Listed below are 11 crystals that contain antimony together with their density and mean nearest-neighbour distance. The values come from LDA calculations performed in SIESTA 5.4.2. The mean atomic mass column follows from the formula of each crystal and is included for reference.

| crystal | density (g/cm³) | mean atomic mass (u) | mean nearest-neighbour distance (Å) |
|---|---|---|---|
| AlGaIn4Sb6 (Cm) | 5.549 | 107 | 2.7300 |
| GaInSbN (Pmc2_1) | 6.428 | 80 | 2.1899 |
| NbRuSb (half-Heusler) | 9.180 | 105 | 2.6471 |
| AlBSbAs (Cm) | 4.753 | 59 | 2.2498 |
| AlGa2InSbAs3 (Cm) | 5.151 | 78 | 2.4922 |
| PbSbO3 (cubic perovskite) | 8.614 | 75 | 2.2594 |
| Al4In2SbN5 (P3m1) | 5.243 | 44 | 2.0025 |
| GaInSb2 (P-4m2) | 5.752 | 107 | 2.6881 |
| GeBi2Sb2Se7 (P-3m1) | 6.936 | 107 | 2.8425 |
| Mg3SbH3 (Pm-3m) | 2.361 | 28 | 2.5905 |
| PtSb2 (Pa-3) | 10.844 | 146 | 2.6738 |

- Among the crystals listed, PtSb2 has the highest density, at 10.844 g/cm³, while Mg3SbH3 has the lowest, at 2.361 g/cm³.
- The mean atomic masses and densities broadly follow each other: where the mean atomic mass is higher, the density is mostly higher too.
- AlGaIn4Sb6 and PbSbO3 run counter to this tendency. AlGaIn4Sb6 has the higher mean atomic mass of the two, 107 u against 75 u, but a lower density, 5.549 g/cm³ against 8.614 g/cm³.
- Although the atoms of AlGaIn4Sb6 are heavier, AlGaIn4Sb6 is the less dense of the two because they take up more room, with a volume per atom of 32.084 Å³ against 14.534 Å³ for PbSbO3. Density is the mean atomic mass divided by the volume per atom, so the larger volume accounts for the difference.
- A second departure is seen for GaInSb2 relative to NbRuSb: the mean atomic mass of GaInSb2 is higher, 107 u versus 105 u, whereas its density is lower, 5.752 g/cm³ versus 9.180 g/cm³.
- The atoms of GaInSb2 occupy more space than those of NbRuSb (30.892 Å³ against 19.038 Å³ per atom). This outweighs their greater mass and makes GaInSb2 the less dense crystal, since density is the mean atomic mass divided by the volume per atom.
- NbRuSb and GaInSb2 have nearly the same mean atomic mass (105 u and 107 u) but clearly different densities (9.180 g/cm³ and 5.752 g/cm³).